# Table of density of states near the Fermi level and substitution energy for point defects in crystals that contain iridium

Calculations with PBEsol in VASP gave the density of states near the Fermi level and substitution energy of 8 point defects in crystals that contain iridium shown in the table.

```
crystal	crystal structure	defect	DOS within 0.4 eV of the Fermi level (states/eV per atom)	substitution energy (eV)
RhIr3O8	Cmmm	P-doped, cell of 24 atoms	0.47	2.6
Ir	fcc	Ag-doped, cell of 27 atoms	0.99	1.7
Ti6AuIr	Pm-3	Cd-doped, cell of 32 atoms	1.19	1.7
Ti3IrSi4	Pm	Zn-doped, cell of 32 atoms	0.54	0.8
BaIr2P2	I4/mmm	Ca-doped, cell of 25 atoms	0.43	0.7
Al6Cu5Ir	Pmmm	Li-doped, cell of 24 atoms	0.23	0.1
Al4CoCu2Ir	Cmm2	Pd-doped, cell of 32 atoms	0.11	-1.1
IrO2	P4_2/mnm	Ga-doped, cell of 24 atoms	0.45	-2.6
```

The data show a general tendency for density of states near the Fermi level to increase as substitution energy increases. Li-doped Al6Cu5Ir and Ga-doped IrO2 do not follow this tendency. The substitution energy of Li-doped Al6Cu5Ir is higher (0.1 eV vs. -2.6 eV), yet its density of states near the Fermi level is lower than that of Ga-doped IrO2 (0.23 states/eV per atom vs. 0.45 states/eV per atom). The largest value of density of states near the Fermi level belongs to Cd-doped Ti6AuIr (1.19 states/eV per atom), the smallest to Pd-doped Al4CoCu2Ir (0.11 states/eV per atom).

Each defect is neutral, and its energy is computed for atoms exchanged with the pure elements.